Table of change in volume per atom, distance to the site's neighbours and gap between filled and empty levels for point defects in crystals that contain selenium

These are my r2SCANh results from the unnamed code for 7 point defects in crystals that contain selenium, listing the change in volume per atom, distance to the site's neighbours and gap between filled and empty levels of each.

<table>
<tr><th>crystal</th><th>crystal structure</th><th>defect</th><th>change in volume (%)</th><th>mean distance to neighbours (Å)</th><th>gap between filled and empty levels (eV)</th></tr>
<tr><td>Cu2ZnSnSe4</td><td>I-4</td><td>Te-doped, cell of 32 atoms</td><td>1.07</td><td>2.7251</td><td>0.732</td></tr>
<tr><td>ZnCu2SiSe4</td><td>Pmn2_1</td><td>12.5% Cd</td><td>0.75</td><td>2.6318</td><td>1.635</td></tr>
<tr><td>Mg3Pb4Se4S3</td><td>R3m</td><td>Sb-doped, cell of 42 atoms</td><td>0.75</td><td>2.9802</td><td>0.000</td></tr>
<tr><td>In3AgP2Se2</td><td>P-4m2</td><td>Tl-doped, cell of 32 atoms</td><td>0.38</td><td>2.5985</td><td>0.894</td></tr>
<tr><td>Bi2SeO2</td><td>I4/mmm</td><td>10% Ga</td><td>-0.42</td><td>1.8896</td><td>1.467</td></tr>
<tr><td>ZnCuAgSnSe4</td><td>I-4</td><td>Ge-doped, cell of 32 atoms</td><td>-1.41</td><td>2.4052</td><td>0.824</td></tr>
<tr><td>InCuSe2</td><td>I-42d</td><td>Re-doped, cell of 32 atoms</td><td>-1.70</td><td>2.4114</td><td>0.565</td></tr>
</table>

The distance to the site's neighbours ranges from 1.8896 Å for Bi2SeO2 with 10% Ga up to 2.9802 Å for Sb-doped Mg3Pb4Se4S3. As a rough trend, the entries with a larger distance to the site's neighbours also have a larger change in volume per atom. It doesn't hold for every pair. For Re-doped InCuSe2 I get a distance to the site's neighbours of 2.4114 Å and a change in volume per atom of -1.70 %, for Bi2SeO2 with 10% Ga a distance to the site's neighbours of 1.8896 Å and a change in volume per atom of -0.42 %, so Re-doped InCuSe2 has the larger distance to the site's neighbours but its change in volume per atom is smaller.